# Table of elastic constant C11, longitudinal speed of sound and volume per atom for crystals of space group P-6m2

Here is a table of 7 crystals of space group P-6m2 with their elastic constant C11, longitudinal speed of sound and volume per atom, all calculated with MACE-MPA-0 in MACE.

```
crystal    C11 (GPa)  longitudinal speed of sound (km/s)  volume per atom (Å³)
TaNb2CN2       531.8                                 6.9                  11.1
Nb2WCN2        444.8                                 6.5                  10.7
SiGe           146.1                                 6.1                  21.8
Ni4Te3Se       144.6                                 4.1                  18.0
Ti3Fe3Sn2      136.4                                 4.2                  16.2
Y2Te2S          72.4                                 3.8                  34.8
Ca4As2Se        51.9                                 4.6                  36.6
```

The longitudinal speed of sound and the elastic constant C11 broadly move together here. A higher longitudinal speed of sound usually means a higher elastic constant C11, though not in every case. Ca4As2Se and Ni4Te3Se are a case where the trend breaks. Although Ca4As2Se has the higher longitudinal speed of sound, at 4.6 km/s versus 4.1 km/s, its elastic constant C11 is lower, at 51.9 GPa versus 144.6 GPa.